# Crystals of space group P2_1 and their calculated effective electron masses

For 13 crystals of space group P2_1, the table gives the effective electron masses as obtained from PBE calculations carried out with CP2K. These calculations start from structures relaxed with PBEsol, not with the method used for the properties themselves. The column with the mean atomic mass is taken from the formula of each crystal rather than computed.

```
crystal    mean atomic mass (u)  electron mass (mₑ)
ZrHf3O8                   62.89                1.35
YTaO4                     55.64                1.42
LuNbO4                    55.31                1.68
Cd3Te3O10                 55.00                1.34
WTeO6                     50.93                0.55
ScTaO4                    48.32                1.98
WSeO6                     44.85                0.84
Cd3S3O10                  37.09                0.88
HfSi2GeO8                 36.27                0.70
SnSiO4                    35.13                0.54
LiAgCO3                   29.14                0.91
SiGeN2O                   28.95                0.43
SiGeO4                    27.45                0.57
```

As a rule, though not always, a crystal with a larger effective electron mass also has a higher mean atomic mass. LiAgCO3 and WTeO6 show that the rule can fail. The effective electron mass is larger for LiAgCO3 (0.91 mₑ) than for WTeO6 (0.55 mₑ), whereas the mean atomic mass is lower for LiAgCO3 (29.14 u) than for WTeO6 (50.93 u). Another case of this kind is ScTaO4 compared with ZrHf3O8. Although the effective electron mass of ScTaO4 (1.98 mₑ) is larger than that of ZrHf3O8 (1.35 mₑ), the mean atomic mass of ScTaO4 (48.32 u) is lower than that of ZrHf3O8 (62.89 u). The 4 crystals that contain silicon have a mean effective electron mass of 0.56 mₑ, compared with 1.22 mₑ for the rest.